The table below covers 10 crystals of four elements. Its columns give the density and mean nearest-neighbour distance. None of these values was measured. They come from PBEsol calculations in VASP. The column for mean atomic mass needs no calculation. The formula gives it directly.

| crystal | structure | density (g/cm³) | mean nearest-neighbour distance (Å) | mean atomic mass (u) |
|---|---|---|---|---|
| LiZnPO4 | Pnma | 3.937 | 1.6964 | 24 |
| Sn2Pb4P2O13 | Imm2 | 8.534 | 1.9175 | 64 |
| HfTiPb2O6 | Imm2 | 9.331 | 2.0413 | 74 |
| Hf3Ti2WN6 | Pm | 11.896 | 2.1355 | 75 |
| Ti2Ta3V2C7 | R-3m | 9.719 | 2.1469 | 59 |
| CaHf2ZnO6 | P4/mmm | 6.993 | 2.1862 | 56 |
| Ba2CdHgO4 | Pmn2_1 | 7.848 | 2.3439 | 81 |
| NiPdSiGe | Pmc2_1 | 7.993 | 2.3580 | 66 |
| SiGeSn2Se8 | P-1 | 5.501 | 2.5210 | 81 |
| ZnCdCuTe3 | Imm2 | 6.056 | 2.6070 | 104 |

Crystals with a higher mean atomic mass tend to have a larger mean nearest-neighbour distance as well. HfTiPb2O6 and CaHf2ZnO6 break the pattern. HfTiPb2O6 has the higher mean atomic mass, at 74 u against 56 u. Its mean nearest-neighbour distance, 2.0413 Å, is smaller than the 2.1862 Å of CaHf2ZnO6. ZnCdCuTe3 has the largest mean nearest-neighbour distance in the table, at 2.6070 Å. LiZnPO4 has the smallest mean nearest-neighbour distance, at 1.6964 Å.